Collected below are the Young's modulus and transverse speed of sound of 13 crystals that contain magnesium, obtained from PET-OMat-S calculations carried out with UPET.

| crystal | Young's modulus (GPa) | transverse speed of sound (km/s) |
|---|---|---|
| Mg2Cd2Te3Se (Pmmm) | 67.8 | 2.160 |
| MgCd2Te2Se (P3m1) | 37.0 | 1.691 |
| Ca3LiMgB3N6 (R-3m) | 158.5 | 5.032 |
| Mg2Cd2Te3Se (Pmm2) | 35.9 | 1.716 |
| MgZnFeNi (Pmm2) | 98.1 | 2.432 |
| MgCd5SeS5 (P31m) | 46.6 | 1.991 |
| LaMg2Co9 (R-3m) | 106.2 | 2.354 |
| MgCdSn2P4 (I-4) | 74.3 | 2.698 |
| Mg2Ni (I4/mcm) | 74.3 | 2.872 |
| MgHgS2 (P-4m2) | 47.2 | 1.908 |
| MgTe (rock salt) | 77.6 | 2.591 |
| MgMnW2O8 (P-1) | 161.1 | 3.045 |
| Y2MgS4 (P-6m2) | 24.7 | 1.772 |

- Broadly speaking, transverse speed of sound and Young's modulus move together: the crystals whose transverse speed of sound is higher mostly show a higher Young's modulus.
- The tendency is not without exceptions. Thus Mg2Ni has a higher transverse speed of sound than LaMg2Co9 (2.872 km/s against 2.354 km/s), yet its Young's modulus is lower: 74.3 GPa compared with 106.2 GPa.
- No crystal in the table exceeds MgMnW2O8 in Young's modulus (161.1 GPa), and none falls below Y2MgS4 (24.7 GPa).